# A comparison of mean nearest-neighbour distances in crystals of three elements

For this report, 9 crystals of three elements were studied. Their mean nearest-neighbour distances, as calculated with PET-OMat-S in UPET, are shown in the table. The mean atomic mass in the table is not a result of the calculations. It follows directly from the formula of each crystal.

| crystal | structure | mean nearest-neighbour distance (Å) | mean atomic mass (u) |
|---|---|---|---|
| TiSiC2 | R3m | 1.947 | 25.0 |
| La2CdPb | Amm2 | 3.233 | 149.4 |
| AgAuPt2 | C2/m | 2.831 | 173.8 |
| MgSiO3 | C2/c | 1.711 | 20.1 |
| BaAg2Ge2 | I4/mmm | 2.831 | 99.7 |
| Nb2CN | C2/m | 2.217 | 53.0 |
| Zr4HfN5 | I4/m | 2.271 | 61.3 |
| Al3Sb2As | I-4m2 | 2.605 | 66.6 |
| GaFeO3 | R3c | 1.960 | 34.7 |

Crystals with a higher mean atomic mass mostly have a larger mean nearest-neighbour distance as well, although this is a tendency and not a strict rule. AgAuPt2 and La2CdPb go against this tendency. AgAuPt2 has the higher mean atomic mass of the two (173.8 u against 149.4 u), but its mean nearest-neighbour distance (2.831 Å) is smaller than that of La2CdPb (3.233 Å). La2CdPb has the largest mean nearest-neighbour distance in the table (3.233 Å), while the smallest mean nearest-neighbour distance belongs to MgSiO3 (1.711 Å).